Listed are 9 crystals of space group R3m with their minimum optical phonon frequency and elastic constant C33, each calculated with PET-OMAD-S in UPET 0.3.1.

```json
[
  {"crystal": "HfTiC", "min. optical phonon at Γ (cm⁻¹)": 197, "C33 (GPa)": 218.96},
  {"crystal": "In4Sb2AsP", "min. optical phonon at Γ (cm⁻¹)": 28, "C33 (GPa)": 88.28},
  {"crystal": "InAuTe2", "min. optical phonon at Γ (cm⁻¹)": 22, "C33 (GPa)": 64.32},
  {"crystal": "Al2NiCu", "min. optical phonon at Γ (cm⁻¹)": 72, "C33 (GPa)": 240.71},
  {"crystal": "TaNb2WP4", "min. optical phonon at Γ (cm⁻¹)": 75, "C33 (GPa)": 271.11},
  {"crystal": "Al2Ga3Sb4As", "min. optical phonon at Γ (cm⁻¹)": 33, "C33 (GPa)": 102.66},
  {"crystal": "TaZnSb2", "min. optical phonon at Γ (cm⁻¹)": 14, "C33 (GPa)": 78.42},
  {"crystal": "AlGa3InP5", "min. optical phonon at Γ (cm⁻¹)": 45, "C33 (GPa)": 151.11},
  {"crystal": "Si5GeC4", "min. optical phonon at Γ (cm⁻¹)": 24, "C33 (GPa)": 144.66}
]
```

The minimum optical phonon frequency ranges from 14 cm⁻¹ for TaZnSb2 to 197 cm⁻¹ for HfTiC. Where the elastic constant C33 is higher, the minimum optical phonon frequency is mostly higher too. The tendency does not hold for Al2NiCu and HfTiC: the elastic constant C33 of Al2NiCu is higher (240.71 GPa against 218.96 GPa), but its minimum optical phonon frequency, 72 cm⁻¹, is lower than that of HfTiC, 197 cm⁻¹.